Crystals that contain selenium: band gaps

We use VASP to calculate, with mBJ, the band gaps of 18 crystals that contain selenium. The table collects the results. The structures come from an earlier relaxation with PBEsol. The column of mean atomic mass needs no calculation. We read it off the formula.

```
crystal,band gap (eV),mean atomic mass (u)
Sn3SeS2 (Immm),0.000,83
VBiSe4 (Cmcm),0.253,96
CdCu2SnSe4 (I-42m),0.272,84
SbSe2 (C2/c),0.497,93
AlInSe3 (C2/m),0.968,76
Cd2HgTe2Se (Imm2),1.043,127
Cd3TeSeS (P3m1),1.195,96
MgCr4CdSe8 (F-43m),1.309,70
Zn4Te2SeS (P1),2.224,78
MgCd4Se4S (Imm2),2.252,82
Sr4Te3Se (Pm-3m),2.439,102
GeSnSeS3 (P1),2.545,61
MgCd3Se2S2 (Cm),2.582,73
Mg2SeS (R-3m),3.005,40
Zn2SeS (Cm),3.169,60
Zn2BeSeS2 (P3m1),3.349,47
Mg7Se6S (Imm2),4.055,48
Cs4H4SeS3O16 (P1),6.356,35
```

The band gap ranges from 0.000 eV for Sn3SeS2 to 6.356 eV for Cs4H4SeS3O16. On the whole, the crystals with the larger band gap have the lower mean atomic mass. The tendency fails for Sr4Te3Se against AlInSe3: the band gap of Sr4Te3Se is larger (2.439 eV versus 0.968 eV), and still its mean atomic mass is higher (102 u versus 76 u). The mean band gap comes to 2.794 eV for the 11 crystals that contain sulfur, against 0.969 eV for the rest.

These calculations do not show which of the crystals can actually be made, and some are known only on paper.